The band gap and electron affinity below were calculated for 9 films with (11-20) faces that contain selenium with PBE, using GPAW 26.7.0.

| crystal | crystal structure | film | band gap (eV) | electron affinity (eV) |
|---|---|---|---|---|
| ZnCdTeSe(11-20) | P3m1 | 6.5 Å | 1.77 | 3.87 |
| GeSn2Te2Se(11-20) | P3m1 | 4.3 Å | 0.92 | 3.84 |
| Li4SeS(11-20) | R-3m | 8.3 Å | 3.29 | 1.97 |
| RbLuSe2(11-20) | R-3m | 8.3 Å | 2.13 | 2.30 |
| GeSnTeSe(11-20) | R3m | 6.4 Å | 0.55 | 4.18 |
| Cd3TeSe2(11-20) | P3m1 | 6.7 Å | 1.41 | 4.11 |
| NaCr2HgSe4(11-20) | – | 8 Å, Hg at the surface | 0.17 | 4.94 |
| MgHg2SeS2(11-20) | P3m1 | 8.5 Å | 1.27 | 4.59 |
| SrMgTeSe(11-20) | R3m | 6.5 Å | 1.79 | 2.51 |

A larger electron affinity tends to go with a smaller band gap. One exception is Cd3TeSe2(11-20) compared with GeSn2Te2Se(11-20): a larger electron affinity (4.11 eV against 3.84 eV), but a larger band gap (1.41 eV against 0.92 eV). At 4.94 eV, the electron affinity of NaCr2HgSe4(11-20) is the largest in the table. At 1.97 eV, that of Li4SeS(11-20) is the smallest.